Crystals of space group P-1 that contain oxygen and their calculated longitudinal speed of sound and lattice parameter b

We list 8 crystals of space group P-1 that contain oxygen in the table below. Each row shows the longitudinal speed of sound and lattice parameter b of one crystal. These values were computed with SevenNet-l3i5 in SevenNet.

| crystal | longitudinal speed of sound (km/s) | b (Å) |
|---|---|---|
| Sr3Cu2PbO6 | 4.899 | 7.130 |
| HfGe2SnO8 | 6.834 | 5.545 |
| ZrHf3O8 | 4.943 | 6.381 |
| Hf2TiVO8 | 6.937 | 5.621 |
| V2ZnP4O14 | 5.411 | 6.981 |
| Zr7P4O8 | 5.967 | 6.890 |
| ScTaO4 | 6.221 | 5.137 |
| HfSi2SnO8 | 7.473 | 5.331 |

The table shows a tendency. The longitudinal speed of sound mostly falls as the lattice parameter b grows. Hf2TiVO8 and ScTaO4 go against this tendency. The lattice parameter b of Hf2TiVO8 is larger, at 5.621 Å against 5.137 Å. Yet its longitudinal speed of sound is higher, at 6.937 km/s against 6.221 km/s. No crystal in the table has a longitudinal speed of sound above that of HfSi2SnO8, which is 7.473 km/s. None has a longitudinal speed of sound below that of Sr3Cu2PbO6, which is 4.899 km/s.